# How crystals of space group P3m1 compare in Poisson's ratio, lattice parameter a and formation energy

Here are 6 crystals of space group P3m1 with their Poisson's ratio, lattice parameter a and formation energy. Every value comes from a PBE+D3(BJ) calculation run in GPAW.

| crystal | Poisson's ratio | a (Å) | formation energy (eV/atom) |
|---|---|---|---|
| Ga3As2P | 0.2525 | 3.9808 | -0.3243 |
| Ga4Te3S | 0.2499 | 3.9751 | -0.3732 |
| In4Te2SeS | 0.2849 | 4.1379 | -0.3822 |
| Ga4Te2SeS | 0.2570 | 3.9000 | -0.4351 |
| Al4Se3S | 0.2485 | 3.6855 | -0.7121 |
| Hf2Se3S | 0.2089 | 3.6897 | -1.4265 |

Of all the crystals here, In4Te2SeS has the largest lattice parameter a (4.1379 Å) and Al4Se3S the smallest (3.6855 Å). There is a clear tendency here for a larger lattice parameter a to come with a higher formation energy. In4Te2SeS and Ga3As2P go against this trend. In4Te2SeS has the larger lattice parameter a (4.1379 Å against 3.9808 Å), yet its formation energy is lower, at -0.3822 eV/atom against -0.3243 eV/atom. Take Al4Se3S and Hf2Se3S. Their lattice parameters a are almost equal, at 3.6855 Å and 3.6897 Å, while their formation energies, at -0.7121 eV/atom and -1.4265 eV/atom, are clearly different. On average, the lattice parameter a is 4.0043 Å for the 3 crystals that contain tellurium and 3.7853 Å for the others.